The table holds 10 crystals that contain boron. It lists their density of states near the Fermi level, maximum atomic spin moment and degree of spin polarisation near the Fermi level. SIESTA 5.4.2 was used to compute these with PBEsol. Before these calculations, the structures had been relaxed with PBE. The column for mean atomic mass needs no calculation. It follows directly from the formula.

\begin{tabular}{lrrrrr}
\hline
crystal & structure & DOS within 0.2 eV of the Fermi level (states/eV per atom) & max. spin moment of an atom (μB) & mean atomic mass (u) & degree of spin polarisation (\%) \\
\hline
Hf4Cr2BN & P-3m1 & 0.86 & 2.6 & 105.3 & 4 \\
CoPd3B2 & Fmm2 & 0.63 & 1.2 & 66.6 & 32 \\
FeMoB2 & I4\_1md & 0.45 & 1.8 & 43.4 & 30 \\
FeNi3B2 & Fmm2 & 0.80 & 2.0 & 42.3 & 31 \\
Mn3CoB2 & Fmm2 & 1.12 & 1.3 & 40.9 & 51 \\
FeCoB2 & Pmn2\_1 & 0.60 & 1.3 & 34.1 & 67 \\
FeCoB2 & Pmc2\_1 & 0.56 & 1.2 & 34.1 & 63 \\
MnCoB2 & Pmn2\_1 & 0.51 & 1.7 & 33.9 & 45 \\
MnB & Pnma & 0.49 & 1.9 & 32.9 & 28 \\
TiMn2B6 & R-3m & 0.43 & 2.1 & 24.7 & 1 \\
\hline
\end{tabular}

Crystals with a larger maximum atomic spin moment mostly have a lower degree of spin polarisation near the Fermi level. This is a tendency, not a strict rule. Compare Mn3CoB2 with CoPd3B2. The maximum atomic spin moment is larger for Mn3CoB2, at 1.3 μB against 1.2 μB. The degree of spin polarisation near the Fermi level of Mn3CoB2, 51 %, is nevertheless higher than that of CoPd3B2, 32 %. FeCoB2 (Pmn2_1) has the highest degree of spin polarisation near the Fermi level in the table, at 67 %. TiMn2B6 has the lowest, at 1 %. Split the table by whether the crystals contain cobalt. The 5 that do have a mean degree of spin polarisation near the Fermi level of 52 %. The rest have 19 %.